### Minimum direct gap and density of crystals that contain phosphorus

We calculated the minimum direct gap and density of 11 crystals that contain phosphorus with r2SCAN, using GPAW. The results are collected in the table. The mean atomic mass needed no calculation beyond the formula.

```
crystal    structure  minimum direct gap (eV)  density (g/cm³)  mean atomic mass (u)
In5As4P         Imm2                     0.26            5.407                    90
GaInAsP          R3m                     0.75            4.960                    73
Ba3BPO7       P6_3mc                     3.77            4.784                    47
GaIn3P4        P-43m                     1.20            4.589                    67
ZnCdGe2P4        I-4                     1.42            4.383                    56
BaP            P-6m2                     0.80            4.084                    84
Ga2BP3          P3m1                     1.09            3.819                    41
Al2InAsP2         Cm                     2.03            3.695                    51
AlInP2           R3m                     2.09            3.672                    51
NaPF4           R-3m                     3.42            3.007                    22
BPO4             I-4                     8.48            2.784                    18
```

At the top of the range for density was In5As4P with 5.407 g/cm³. At the bottom was BPO4 with 2.784 g/cm³. As a tendency, a higher density went with a higher mean atomic mass in this table.

Ba3BPO7 and BaP went against the tendency. The density was higher for Ba3BPO7 (4.784 g/cm³) than for BaP (4.084 g/cm³), while the mean atomic mass of Ba3BPO7 (47 u) was lower than that of BaP (84 u). More room per atom (34.21 Å³ for BaP, 16.37 Å³ for Ba3BPO7) explained why BaP was less dense than Ba3BPO7 even with heavier atoms. For the 3 crystals that contain arsenic, the mean density came to 4.687 g/cm³, compared with 3.890 g/cm³ for the others.